**Density, formation energy and volume per atom in crystals of space group R3m that contain phosphorus from calculations**

This table lists the density, formation energy and volume per atom of 11 crystals of space group R3m that contain phosphorus. The values were calculated with PBE in VASP. The mean atomic mass is not a calculated result. It follows directly from the chemical formula.

```
crystal     density (g/cm³)  mean atomic mass (u)  formation energy (eV/atom)  volume per atom (Å³)
MgRuP2                 3.74                    47                      -0.112                 20.81
Al8Bi4As3P             4.90                    82                      -0.143                 27.68
Al3InAs3P              3.87                    56                      -0.423                 24.23
In4BiAsP2              5.51                   101                      -0.116                 30.33
In3BAs2P2              4.88                    71                       0.022                 24.12
In5AsP4                4.74                    77                      -0.230                 27.06
ZnGeAsP                4.55                    61                      -0.074                 22.27
AlGa4P5                3.67                    46                      -0.463                 20.85
B2PN                   3.12                    17                      -0.264                  8.87
Cr3PO7                 3.86                    27                      -1.918                 11.68
Fe3PO7                 3.85                    28                      -1.479                 12.19
```

Most crystals with a larger volume per atom also show a higher mean atomic mass. This does not have to hold for every pair. The trend does not hold for Al3InAs3P and In3BAs2P2. Al3InAs3P has a volume per atom of 24.23 Å³, while In3BAs2P2 has 24.12 Å³. However, Al3InAs3P has a mean atomic mass of 56 u, which is lower than the 71 u of In3BAs2P2. A mean volume per atom of 25.95 Å³ is found for the 6 crystals that contain arsenic. The remaining crystals give a mean of 14.88 Å³. In4BiAsP2 has a volume per atom of 30.33 Å³. This is the largest volume per atom in the table. B2PN has the smallest volume per atom, at 8.87 Å³.